Calculated maximum atomic spin moment and density of crystals of space group P6/mmm that contain cobalt

The maximum atomic spin moment and density of 15 crystals of space group P6/mmm that contain cobalt are collected here. Each value is the result of a calculation with PBE in VASP.

\begin{tabular}{lrr}
\hline
crystal & max. spin moment of an atom (μB) & density (g/cm³) \\
\hline
KCo2Hg9 & 1.3 & 10.785 \\
LuCo6Ge6 & 0.0 & 9.164 \\
CoAgRu2 & 2.2 & 9.038 \\
LuCo3P2 & 0.1 & 8.899 \\
ZrCo6Ge6 & 0.0 & 8.465 \\
FeCoSn2 & 2.0 & 8.322 \\
HfAl2Co3 & 0.2 & 8.286 \\
ScCo6Ge6 & 0.0 & 8.065 \\
MgCo6Ge6 & 0.0 & 7.882 \\
YCo5 & 1.5 & 7.726 \\
CoCu2Ag & 1.7 & 7.484 \\
ZrCo3P2 & 0.3 & 7.319 \\
KIn9Co2 & 0.0 & 6.758 \\
ScCo3P2 & 0.1 & 6.316 \\
EuAl9Co2 & 6.6 & 4.085 \\
\hline
\end{tabular}

The density does not follow the maximum atomic spin moment in any consistent way here. KCo2Hg9 has the highest density in the table, 10.785 g/cm³. The lowest density belongs to EuAl9Co2, at 4.085 g/cm³.